Computed values for crystals of space group Cm: density and volume per atom

This table covers 16 crystals of space group Cm. For each, the density and volume per atom were computed with SevenNet-l3i5. SevenNet was used.

| crystal | density (g/cm³) | volume per atom (Å³) |
|---|---|---|
| Si7Ge | 2.7 | 20.8 |
| Al4In4SbAs3P4 | 4.2 | 25.7 |
| WGeO5 | 6.5 | 12.2 |
| Nb3W3C5 | 11.4 | 11.8 |
| Cd3HgTeS3 | 5.5 | 28.7 |
| AlGaIn2As4 | 4.9 | 26.6 |
| Zn4CdTe5 | 5.4 | 30.9 |
| Ga6SbAs3P2 | 4.9 | 23.6 |
| Al6Sb3As2P | 3.7 | 26.5 |
| Sc2AlInN4 | 5.3 | 11.2 |
| Co4SiGe3 | 7.6 | 13.1 |
| BaAg2GeSe3S | 5.3 | 27.0 |
| Ga4In4As3P5 | 4.7 | 24.7 |
| Bi3Sb5 | 7.5 | 34.1 |
| Al2CoNi | 5.9 | 12.2 |
| Si2GeSn | 4.1 | 25.0 |

Between density and volume per atom, no clear connection appears in this table. To obtain the density, the mean atomic mass is divided by the volume per atom. In units of u and Å³, this quotient is multiplied by 1.6605, and the density is then given in g/cm³. The density ranges from 2.7 g/cm³ for Si7Ge to 11.4 g/cm³ for Nb3W3C5.